Overview of shear modulus, maximum zone-centre phonon frequency without LO shift and transverse speed of sound in crystals that contain platinum

Values of shear modulus, maximum zone-centre phonon frequency without LO shift and transverse speed of sound were calculated for 8 crystals that contain platinum using MACE-MPA-0 in MACE 0.3.16 and are tabulated here. The column for mean atomic mass is derived from the formula of each crystal and involves no calculation.

| crystal | structure | shear modulus (GPa) | max. phonon at Γ, no LO shift (cm⁻¹) | mean atomic mass (u) | transverse speed of sound (km/s) |
|---|---|---|---|---|---|
| AlPt2Mo | Pmm2 | 82.2 | 241.21 | 128 | 2.405 |
| Mn2Ni6Pd3Pt | Pmm2 | 77.1 | 241.40 | 81 | 2.722 |
| Ni2PtRuSi4 | Pm | 74.5 | 371.59 | 66 | 3.012 |
| CoCu2Pt | P2/m | 70.2 | 236.95 | 95 | 2.388 |
| ZrHfPtP | P2_1/m | 64.1 | 282.09 | 124 | 2.363 |
| Al5CoPt | Cm | 40.2 | 360.16 | 56 | 2.514 |
| AgAu2Pt | P2/m | 34.5 | 158.29 | 174 | 1.436 |
| ScNbPt2 | Amm2 | 31.7 | 185.35 | 132 | 1.595 |

Ni2PtRuSi4 shows the highest transverse speed of sound in the table (3.012 km/s). The lowest transverse speed of sound belongs to AgAu2Pt (1.436 km/s). In general, a higher mean atomic mass goes with a lower transverse speed of sound in this table. AlPt2Mo is an exception to this: its mean atomic mass is higher than that of CoCu2Pt (128 u against 95 u), yet its transverse speed of sound is higher (2.405 km/s against 2.388 km/s).